## Table of work function and density of states near the Fermi level for films with (100) faces

We calculated the work function and density of states near the Fermi level of 7 films with (100) faces with WC, using SIESTA 5.4.2. The table collects the results. The geometries come from an earlier relaxation with PBEsol, not from the method used for the values.

| crystal | crystal structure | film | work function (eV) | DOS within 0.2 eV of the Fermi level (states/eV per atom) |
|---|---|---|---|---|
| BaAl4(100) | I4/mmm | 6.8 Å | 3.279 | 0.618 |
| TaNbN2(100) | Imm2 | 4.4 Å | 3.647 | 0.795 |
| TiWO4(100) | I-4m2 | 3.9 Å | 3.866 | 0.482 |
| HfNiSi2(100) | Pmn2_1 | 5.7 Å | 4.142 | 0.603 |
| NiGe(100) | Pnma | 8.0 Å | 4.562 | 0.576 |
| NiSi(100) | Pnma | 7.7 Å | 4.730 | 0.567 |
| Co2NiSi6(100) | I4/mmm | 5.6 Å | 4.820 | 0.468 |

The work function ranges from 3.279 eV for BaAl4(100) up to 4.820 eV for Co2NiSi6(100). Crystals with a larger work function mostly have a lower density of states near the Fermi level. Compare NiGe(100) and TiWO4(100). The work function of NiGe(100) is larger, 4.562 eV against 3.866 eV, but its density of states near the Fermi level is higher: 0.576 states/eV per atom against 0.482 states/eV per atom. Mean work function: 4.564 eV for the 4 crystals that contain nickel, 3.597 eV for all others.